**Table of density and lattice parameter a for crystals with the fluorite structure**

Below you'll find 8 crystals with the fluorite structure with their density and lattice parameter a. These are calculated values. The method was PBE, run in VASP. The mean atomic mass column comes straight from the formula, not from any calculation.

| crystal | density (g/cm³) | mean atomic mass (u) | a (Å) |
|---|---|---|---|
| PbTe2 | 6.944 | 154.13 | 7.62 |
| HfN2 | 9.879 | 68.83 | 5.18 |
| GaSe2 | 5.493 | 75.89 | 6.50 |
| NbCu2 | 7.043 | 73.33 | 5.91 |
| GaAs2 | 5.647 | 73.19 | 6.36 |
| InAs2 | 5.848 | 88.22 | 6.72 |
| TlAs2 | 7.319 | 118.07 | 6.85 |
| TaIn2 | 8.923 | 136.86 | 6.74 |

PbTe2 comes out with the largest lattice parameter a, 7.62 Å. At the other end is HfN2, with 5.18 Å. Crystals with a larger lattice parameter a mostly have a higher mean atomic mass as well. It is a tendency, not a strict rule. GaAs2 and NbCu2 go against this. GaAs2 has the larger lattice parameter a, 6.36 Å against 5.91 Å. Yet its mean atomic mass is lower, 73.19 u against 73.33 u. Similar lattice parameter a doesn't mean similar mean atomic mass here. InAs2 and TaIn2 have 6.72 Å and 6.74 Å for the first, and 88.22 u and 136.86 u for the second. In the series GaAs2 6.36 Å, InAs2 6.72 Å, TlAs2 6.85 Å, one element moves down its group. Each step raises the lattice parameter a.